We calculate the mean nearest-neighbour distance and maximum zone-centre phonon frequency without LO shift of 6 crystals of space group R-3m with EAM, using LAMMPS, and collect the values in the table below.

| crystal | mean nearest-neighbour distance (Å) | max. phonon at Γ, no LO shift (cm⁻¹) |
|---|---|---|
| Co2NiCu | 2.50 | 311.6 |
| Al3Co | 2.54 | 363.2 |
| Cu3Pd2 | 2.60 | 248.0 |
| AlCu | 2.60 | 302.5 |
| Ni3Au2 | 2.61 | 246.0 |
| Zr2Ti3 | 2.91 | 239.1 |

Co2NiCu marks the lower end of the mean nearest-neighbour distance values with 2.50 Å, and Zr2Ti3 the upper end with 2.91 Å. Crystals with a higher maximum zone-centre phonon frequency without LO shift mostly have a smaller mean nearest-neighbour distance. The tendency does not hold between Al3Co and Co2NiCu: the maximum zone-centre phonon frequency without LO shift is 363.2 cm⁻¹ for Al3Co and 311.6 cm⁻¹ for Co2NiCu, but the mean nearest-neighbour distance is 2.54 Å for Al3Co and 2.50 Å for Co2NiCu, so Al3Co has the larger mean nearest-neighbour distance.